### Calculated effective electron mass and effective hole mass of crystals of two elements

Below are the effective electron mass and effective hole mass of 11 crystals of two elements. All values come from PBE+D3(BJ) calculations run in VASP.

```
crystal  structure  electron mass (mₑ)  hole mass (mₑ)
La2Se3        R-3m                 1.0            0.80
MoSe2          R3m                 0.6            0.89
GaSe         P-6m2                 0.1            0.20
MgO      rock salt                 0.4            0.86
Sc2Se3        R-3m                 0.5            0.68
SrI2      fluorite                 0.5            0.60
GaSe           R3m                 0.1            0.21
NiO2          R-3m                 1.0            3.77
GeC           R-3m                 0.3            0.76
WSe2      P6_3/mmc                 0.4            0.84
InSe          C2/m                 0.2            0.23
```

There is a tendency for a larger effective hole mass to come with a larger effective electron mass, with some exceptions. The trend does not hold for MgO and La2Se3. The effective hole mass is 0.86 mₑ for MgO and 0.80 mₑ for La2Se3, while the effective electron mass is 0.4 mₑ for MgO, which is smaller than the 1.0 mₑ of La2Se3. A further exception shows up for GeC and SrI2. With 0.76 mₑ against 0.60 mₑ, GeC has the larger effective hole mass of the two, while its effective electron mass (0.3 mₑ) is smaller than that of SrI2 (0.5 mₑ).